The table below lists the calculated density, formation energy and mean nearest-neighbour distance of 14 crystals of four elements. All values were obtained with PBE in VASP 6.6.1.

| crystal | structure | density (g/cm³) | formation energy (eV/atom) | mean nearest-neighbour distance (Å) |
|---|---|---|---|---|
| ScAl2InN4 | P1 | 4.4 | -1.03 | 1.9560 |
| ScCrAu2O4 | P-3m1 | 8.7 | -1.74 | 2.0672 |
| ZrTi2VC4 | Pmmm | 5.6 | -0.73 | 2.1527 |
| YSc2AlN4 | C2/m | 4.6 | -1.53 | 2.2071 |
| Ba2CeNbO6 | P4/mmm | 6.2 | -2.98 | 2.2538 |
| CoNiSiGe | Pmn2_1 | 7.1 | -0.39 | 2.3110 |
| Ag2P2Te3S3 | Cm | 4.4 | 0.00 | 2.3232 |
| CoNi3Pt4Si8 | Pm | 9.4 | -0.59 | 2.3441 |
| SrHfCO | R3m | 8.1 | -1.46 | 2.3634 |
| NiPd2PtSi4 | Pm | 8.3 | -0.55 | 2.3954 |
| HfTiSiGe | Pmma | 8.0 | -0.43 | 2.6988 |
| MnFePd5Pt | Pmmm | 11.7 | -0.19 | 2.7417 |
| GaIn3Te2Se2 | F222 | 5.6 | -0.32 | 2.9153 |
| Sn2Pb2Te3Se | P4/mmm | 7.0 | -0.36 | 3.1552 |

When the crystals are compared pairwise, the one with the larger mean nearest-neighbour distance mostly has the higher formation energy too. Against this trend, Ba2CeNbO6 has a larger mean nearest-neighbour distance than ScAl2InN4 (2.2538 Å versus 1.9560 Å), and still the formation energy of Ba2CeNbO6 is lower: -2.98 eV/atom against -1.03 eV/atom. The mean nearest-neighbour distance is almost equal for Ag2P2Te3S3 (2.3232 Å) and SrHfCO (2.3634 Å), whereas the formation energy is 0.00 eV/atom for the former and -1.46 eV/atom for the latter.